The following table reports calculated elastic constant C44 and volume per atom for 19 crystals of space group P4/mmm that contain molybdenum, obtained with SevenNet-0 in SevenNet 0.13.0.

```
crystal      C44 (GPa)  volume per atom (Å³)
Al5CuWMo          36.1                 14.80
CrMoO6            45.5                 13.43
NiMo              78.8                 13.28
WMoO6             57.0                 14.34
TaAl5CuMo         39.8                 15.25
Co6WMo           106.6                 11.62
TiCo6Mo           80.0                 11.63
AlRu2Mo           32.3                 14.28
MoTeO6            58.3                 14.07
Nb3Co12Mo         76.3                 12.06
NbMo3             40.6                 16.44
CrNi2Mo          113.7                 12.26
TaCo6Mo           86.2                 11.89
HfNbRu2Mo4        38.2                 16.24
Ti2Co5NiMo2       65.9                 12.64
CoCuMo2           84.1                 13.13
TaMoC2            45.4                 10.92
AlCo2Mo           39.4                 12.29
Nb4WMo5           24.9                 16.86
```

The largest volume per atom in the table belongs to Nb4WMo5 (16.86 Å³) and the smallest volume per atom to TaMoC2 (10.92 Å³). The volume per atom and the elastic constant C44 are inversely correlated: where the volume per atom is larger, the elastic constant C44 is usually lower. This trend is not without exceptions. CoCuMo2 has a larger volume per atom than TaMoC2 (13.13 Å³ against 10.92 Å³), yet its elastic constant C44 is higher (84.1 GPa against 45.4 GPa).